Films with (100) faces: calculated ionisation energy and electron affinity

The ionisation energy and electron affinity in this table belong to 7 films with (100) faces and result from calculations with r2SCAN in the unnamed code. The crystal structures were relaxed with PBEsol before these calculations.

```
crystal            crystal structure                    film  ionisation energy (eV)  electron affinity (eV)
K11Ba6Na4Sb9(100)                  –  9 Å, Na at the surface                   2.659                     2.6
Sn2Pb3Te4Se(100)                I4mm                   4.5 Å                   4.723                     3.6
AlGaAg2As2I2(100)                 C2                  15.3 Å                   5.018                     4.2
Si5Ge4C(100)                    Imm2                   3.7 Å                   5.258                     4.4
Mg3Fe3H2F10(100)                   –  10 Å, H at the surface                   4.674                     4.6
MgFeF4(100)                        –  10 Å, F at the surface                   5.027                     5.0
RuWO4(100)                   P-42_1m                   7.1 Å                   5.859                     5.6
```

Of all entries, RuWO4(100) shows the highest ionisation energy (5.859 eV) and K11Ba6Na4Sb9(100) the lowest (2.659 eV). In general, a larger electron affinity goes with a higher ionisation energy in this table. Mg3Fe3H2F10(100) and AlGaAg2As2I2(100) go against the tendency. The electron affinity of Mg3Fe3H2F10(100) is larger (4.6 eV, compared with 4.2 eV), and still its ionisation energy is lower: 4.674 eV compared with 5.018 eV.